Outward shift of the neighbours, defect formation energy and maximum shift of a host atom for a set of point defects in crystals that contain silicon

For 14 point defects in crystals that contain silicon I computed outward shift of the neighbours, defect formation energy and maximum shift of a host atom at the LDA level in GPAW 26.7.0. The table gives the values.

\begin{tabular}{lrrrrr}
\hline
crystal & crystal structure & defect & mean outward shift of neighbours (Å) & defect formation energy (eV) & max. shift of a host atom (Å) \\
\hline
Si9Ge & R3m & Si vacancy (site 4 of 9), cell of 29 atoms & -0.282 & 3.5 & 0.466 \\
SiGe3 & P6\_3mc & Si-on-Ge antisite (next to 1 Ge and 3 Si), cell of 32 atoms & -0.031 & -0.1 & 0.038 \\
Si2Ge & P3m1 & Ge vacancy (next to 4 Si), cell of 35 atoms & -0.618 & 2.0 & 2.405 \\
SiGe & Cm & Ge vacancy (site 2 of 6), cell of 35 atoms & -0.313 & 3.1 & 0.401 \\
NbSiC2 & P6\_3mc & Nb vacancy, cell of 31 atoms & 0.093 & 3.9 & 0.099 \\
Si11Ge & P3m1 & Ge vacancy, cell of 47 atoms & -0.337 & 3.4 & 0.411 \\
SiGe7 & R3 & Ge vacancy (site 2 of 3), cell of 31 atoms & -0.421 & 1.2 & 0.964 \\
Si9Ge3N16 & P1 & N vacancy (site 14 of 16), cell of 27 atoms & -0.062 & 5.8 & 0.203 \\
CoSi2 & fluorite & Si-on-Co antisite, cell of 24 atoms & 0.144 & 0.7 & 0.144 \\
Si3As4 & P-43m & As-on-Si antisite, cell of 28 atoms & 0.125 & 0.7 & 0.137 \\
Si3Ge2C & P3m1 & Ge-on-Si antisite (next to 3 C and 1 Ge), cell of 24 atoms & 0.138 & 0.0 & 0.178 \\
ZnSiN2 & P3m1 & N vacancy (next to 3 Si and 1 Zn), cell of 35 atoms & -0.052 & 5.2 & 0.165 \\
TiVSi4 & P2/c & V vacancy, cell of 23 atoms & -0.027 & 3.3 & 0.126 \\
SiGe7Sn4 & P3m1 & Sn-on-Ge antisite (site 1 of 7), cell of 36 atoms & 0.130 & 0.3 & 0.145 \\
\hline
\end{tabular}

The maximum shift of a host atom and the outward shift of the neighbours tend to move in opposite directions: a larger maximum shift of a host atom usually comes with a smaller outward shift of the neighbours. This does not hold for the Ge-on-Si antisite in Si3Ge2C and the Si-on-Ge antisite in SiGe3. Although the Ge-on-Si antisite in Si3Ge2C has the larger maximum shift of a host atom (0.178 Å against 0.038 Å), its outward shift of the neighbours of 0.138 Å is larger than that of the Si-on-Ge antisite in SiGe3, -0.031 Å.

I treat the defects as neutral and give their energies for exchange of atoms with the pure elements.